**Comparing density and mean nearest-neighbour distance across crystals of space group P6_3/mmc that contain copper**

Here we look at 11 crystals of space group P6_3/mmc that contain copper. Their density and mean nearest-neighbour distance were calculated with PBE, using VASP, and are given in the table. We did not need any calculation for the mean atomic mass, because it comes straight from the formula.

| crystal | mean atomic mass (u) | density (g/cm³) | mean nearest-neighbour distance (Å) |
|---|---|---|---|
| CuInS2 | 61 | 4.3 | 2.2666 |
| Cu | 64 | 8.8 | 2.5629 |
| CaCuP | 45 | 4.0 | 2.5763 |
| EuCuP | 82 | 7.0 | 2.5969 |
| GaCu3 | 65 | 8.5 | 2.6079 |
| NaCuAs | 54 | 4.3 | 2.6350 |
| Cd5Cu2 | 98 | 8.6 | 2.6964 |
| GdCuPb | 143 | 10.1 | 2.8807 |
| SrCuSb | 91 | 5.7 | 2.8981 |
| LaCuPb | 137 | 8.7 | 2.9415 |
| BaCu | 100 | 4.6 | 2.9649 |

When we compare the density with the mean atomic mass, we see that a higher density usually comes with a higher mean atomic mass. This does not hold for Cu and BaCu, though: the density of Cu is higher (8.8 g/cm³ compared with 4.6 g/cm³), yet its mean atomic mass is lower than that of BaCu (64 u compared with 100 u). Even though the atoms of BaCu are heavier, BaCu is less dense than Cu. This is because each atom takes up more room, 36.376 Å³ against 11.990 Å³, and density is mean atomic mass divided by volume per atom. Cu (8.8 g/cm³) and LaCuPb (8.7 g/cm³) hardly differ in density. Their mean atomic masses, however, are 64 u and 137 u. The highest density we found belongs to GdCuPb, at 10.1 g/cm³. The lowest belongs to CaCuP, at 4.0 g/cm³.